### Computed band gap and mean nearest-neighbour distance for films with (001) faces that contain oxygen

Listed below are 11 films with (001) faces that contain oxygen with their band gap and mean nearest-neighbour distance, each worked out in VASP 6.6.1 with PBE.

| crystal | crystal structure | film | band gap (eV) | mean nearest-neighbour distance (Å) |
|---|---|---|---|---|
| TiWO4(001) | P2/c | 9.8 Å | 0.45 | 1.906 |
| CdO(001) | rock salt | 7.2 Å | 0.00 | 2.383 |
| ZnO(001) | rock salt | 10.8 Å | 0.65 | 2.156 |
| TeO2(001) | P2_12_12_1 | 8.8 Å | 2.86 | 1.882 |
| Li2SO4(001) | P2_1/c | 8.0 Å | 5.71 | 1.609 |
| SrSnO3(001) | Pnma | 5.8 Å | 1.90 | 2.096 |
| TaAlO4(001) | P2/c | 9.9 Å | 2.97 | 1.878 |
| KIO4(001) | I4_1/a | 13.0 Å | 2.42 | 1.978 |
| MgZnO2(001) | I4_1/amd | 4.3 Å | 1.18 | 2.126 |
| KClO4(001) | Pnma | 7.4 Å | 5.48 | 1.698 |
| GeSnO4(001) | I4_1/a | 5.5 Å | 1.26 | 1.853 |

On the whole, crystals with a larger mean nearest-neighbour distance have a smaller band gap, though not every pair follows this. Not all crystals follow this pattern. The mean nearest-neighbour distance is larger for TeO2(001) (1.882 Å) than for GeSnO4(001) (1.853 Å), whereas the band gap of TeO2(001) (2.86 eV) is larger than that of GeSnO4(001) (1.26 eV). SrSnO3(001) is a further exception. Its mean nearest-neighbour distance is larger than that of TiWO4(001) (2.096 Å against 1.906 Å), yet its band gap is larger than that of TiWO4(001) (1.90 eV against 0.45 eV).